# Elastic constant C12 and Young's modulus of crystals of space group R3

Calculations with PBEsol in the unnamed code were carried out for 8 crystals of space group R3. The table lists the resulting elastic constant C12 and Young's modulus.

```
crystal	C12 (GPa)	Young's modulus (GPa)
CdSbO3	139.2	91
Cd2BiSbO6	129.5	104
CdBiO3	121.5	96
GaIn6P7	46.1	89
GaIn6As7	38.9	72
In6BSb7	31.7	59
AlIn6Sb7	30.1	53
GaIn6Sb7	29.8	55
```

The upper end of the Young's modulus range was 104 GPa, for Cd2BiSbO6. The lower end was 53 GPa, for AlIn6Sb7. As a rule, where the Young's modulus was higher, the elastic constant C12 was higher too. The trend did not hold for Cd2BiSbO6 compared with CdSbO3. Although Cd2BiSbO6 had the higher Young's modulus (104 GPa versus 91 GPa), its elastic constant C12 (129.5 GPa) was lower than that of CdSbO3 (139.2 GPa). Averaged over the 5 crystals that contain indium, the Young's modulus was 66 GPa. For the rest it was 97 GPa.